# Crystals that contain scandium, calculated effective electron masses

For 6 crystals that contain scandium, the table gives the effective electron masses, as calculated with LDA in SIESTA. Structures: relaxed with PBE+D3(BJ) before these calculations. Unlike the other columns, the mean atomic mass is not a result of the calculations but of the formula.

```json
[
  {"crystal": "ScAlB10N12", "structure": "Imm2", "mean atomic mass (u)": 14.5, "electron mass (mₑ)": 0.685},
  {"crystal": "ScB5N6", "structure": "R32", "mean atomic mass (u)": 15.3, "electron mass (mₑ)": 0.671},
  {"crystal": "ScB5N6", "structure": "Amm2", "mean atomic mass (u)": 15.3, "electron mass (mₑ)": 0.675},
  {"crystal": "ScAlTeSe2", "structure": "R3m", "mean atomic mass (u)": 71.5, "electron mass (mₑ)": 0.416},
  {"crystal": "ScSbTeSe2", "structure": "R3m", "mean atomic mass (u)": 90.5, "electron mass (mₑ)": 0.577},
  {"crystal": "Sc2Bi2Te3Se3", "structure": "Cm", "mean atomic mass (u)": 112.8, "electron mass (mₑ)": 0.423}
]
```

Crystals with a higher mean atomic mass mostly have a smaller effective electron mass. This does not hold for ScSbTeSe2 and ScAlTeSe2. The mean atomic mass of ScSbTeSe2, 90.5 u, exceeds the 71.5 u of ScAlTeSe2, but the effective electron mass of ScSbTeSe2 is larger: 0.577 mₑ against 0.416 mₑ. The 3 crystals that contain selenium have a mean effective electron mass of 0.472 mₑ, the others one of 0.677 mₑ. Effective electron mass: maximum 0.685 mₑ (ScAlB10N12), minimum 0.416 mₑ (ScAlTeSe2).